We consider 16 crystals that contain tungsten. Their formation energies were calculated with CP2K 2026.2 at the PBE level and are listed below. The mean atomic mass follows from the formula and is therefore not a calculated result.

```
crystal             formation energy (eV/atom)  mean atomic mass (u)
PtWSi (Amm2)                              0.04                 135.7
HfWC (Pnma)                              -0.45                 124.8
AlW2N (P6_3/mmc)                         -0.06                 102.2
Ta3Al2W3C4 (P-3m1)                       -0.29                  99.7
HfW5N6 (P-6m2)                           -0.23                  98.5
Ta2WCN2 (Pm)                             -0.75                  97.6
ZrWC (P3m1)                              -0.39                  95.7
NiWSi (Amm2)                             -0.23                  90.2
NbW2C3 (P-3m1)                           -0.09                  82.8
NbIrW2O8 (Cmmm)                          -1.82                  65.1
Zr4WC5 (R-3m)                            -0.75                  60.9
NbAgWO6 (R3)                             -2.02                  53.4
ZrWO5 (I4mm)                             -2.63                  50.7
W2MoO9 (P-3m1)                           -2.11                  50.6
Nb3WO8 (P2/m)                            -2.31                  49.2
TiRu2WO8 (P2/m)                          -1.73                  46.8
```

The highest formation energy is found for PtWSi and the lowest for ZrWO5. A tendency can be seen in the table: a higher formation energy mostly comes with a higher mean atomic mass.

Compare NbW2C3 with HfWC. The formation energy is higher for NbW2C3 (-0.09 eV/atom, against -0.45 eV/atom), while the mean atomic mass of NbW2C3 is lower (82.8 u, against 124.8 u). Separating the 6 crystals that contain oxygen from the others gives mean formation energies of -2.10 eV/atom and -0.32 eV/atom, respectively.